Mean nearest-neighbour distance, work function and density of states near the Fermi level of films with (10-11) faces that contain boron

The table below lists the mean nearest-neighbour distance, work function and density of states near the Fermi level of 11 films with (10-11) faces that contain boron. I calculated all values with PBEsol in the unnamed plane-wave code.

```
crystal           crystal structure                     film  mean nearest-neighbour distance (Å)  work function (eV)  DOS within 0.2 eV of the Fermi level (states/eV per atom)
MgB2(10-11)                  P6/mmm                    8.5 Å                                 1.92                3.59                                                        0.3
Mg3Sc2B10(10-11)                  –  11 Å, Sc at the surface                                 1.95                3.76                                                        0.2
HfVB4(10-11)                      –   8 Å, Hf at the surface                                 1.89                3.80                                                        0.3
Zr2Hf5B14(10-11)                  –  15 Å, Zr at the surface                                 2.01                4.12                                                        0.2
ZrB2(10-11)                       –  13 Å, Zr at the surface                                 2.02                4.17                                                        0.2
Zr2HfB6(10-11)                    –  13 Å, Hf at the surface                                 2.02                4.39                                                        0.2
TiVB4(10-11)                      –   8 Å, Ti at the surface                                 1.88                4.46                                                        0.3
Hf5Ti2B14(10-11)                  –  15 Å, Ti at the surface                                 2.00                4.72                                                        0.2
Zr2TiB6(10-11)                    –  13 Å, Ti at the surface                                 2.01                4.74                                                        0.2
Hf5V2B14(10-11)                   –   15 Å, V at the surface                                 1.99                4.89                                                        0.2
CrB2(10-11)                  P6/mmm                    3.9 Å                                 1.82                5.24                                                        0.5
```

Of all entries, CrB2(10-11) has the largest work function, at 5.24 eV, and MgB2(10-11) the smallest, at 3.59 eV. Among these crystals, knowing the mean nearest-neighbour distance tells me little about the work function.